We compute the volume per atom, formation energy and band gap of 10 crystals of space group Amm2 that contain lead with PBE, using CP2K 2026.2, and collect the results in the table below.

| crystal | volume per atom (Å³) | formation energy (eV/atom) | band gap (eV) |
|---|---|---|---|
| CaTi2PbO6 | 13.3 | −2.7344 | 2.19 |
| SrTi2PbO6 | 12.7 | −2.7334 | 2.32 |
| BaTi2PbO6 | 13.4 | −2.7078 | 2.52 |
| HfPbO3 | 14.4 | −2.6133 | 2.60 |
| BaSn2PbO6 | 14.9 | −1.6454 | 0.82 |
| CdSn2Pb3Te6 | 33.9 | −0.4000 | 0.00 |
| Au4SiPbP4 | 20.8 | −0.0357 | 0.00 |
| Ge7Pb | 26.4 | 0.1101 | 0.00 |
| Si3Ge4Pb | 24.6 | 0.1625 | 0.00 |
| Si2Pb3C3 | 21.1 | 1.0911 | 0.00 |

We split the table into the 5 crystals that contain oxygen and the others. Their mean band gap is 2.09 eV and 0.00 eV, respectively. A larger band gap mostly goes with a smaller volume per atom in this set. One exception is HfPbO3: its band gap is larger than that of CaTi2PbO6 (2.60 eV against 2.19 eV), yet its volume per atom is larger (14.4 Å³ against 13.3 Å³).